### Computed volume per atom, effective hole mass and minimum direct gap of crystals of space group Cm that contain selenium

This table covers 12 crystals of space group Cm that contain selenium. Their volume per atom, effective hole mass and minimum direct gap were obtained from calculations with r2SCAN+D3(BJ) in VASP.

```
crystal	volume per atom (Å³)	hole mass (mₑ)	minimum direct gap (eV)
Al4Se3S	24.1	0.55	1.842
In4Se3S	28.8	0.26	0.930
BiSb3Te2Se4	29.4	0.39	0.684
Bi2As4Te8Se	29.8	0.21	0.500
Mo4TeSe7	21.1	1.00	1.250
ZrHf2Se4S2	24.3	0.31	1.081
Ga4Se3S	23.8	0.36	1.592
In3TeSeS	31.2	0.29	0.907
Ga2TeSe	27.5	0.44	1.414
Ga2InTeSe2	28.2	0.26	0.891
Ga4TeSe3	26.0	0.30	1.131
Sb4Te2Se3S	28.3	0.57	0.611
```

As the volume per atom increases, the minimum direct gap tends to decrease. One departure from the trend concerns In3TeSeS and Sb4Te2Se3S. The volume per atom is 31.2 Å³ for In3TeSeS and 28.3 Å³ for Sb4Te2Se3S, while the minimum direct gap is 0.907 eV and 0.611 eV respectively, so the minimum direct gap of In3TeSeS is larger.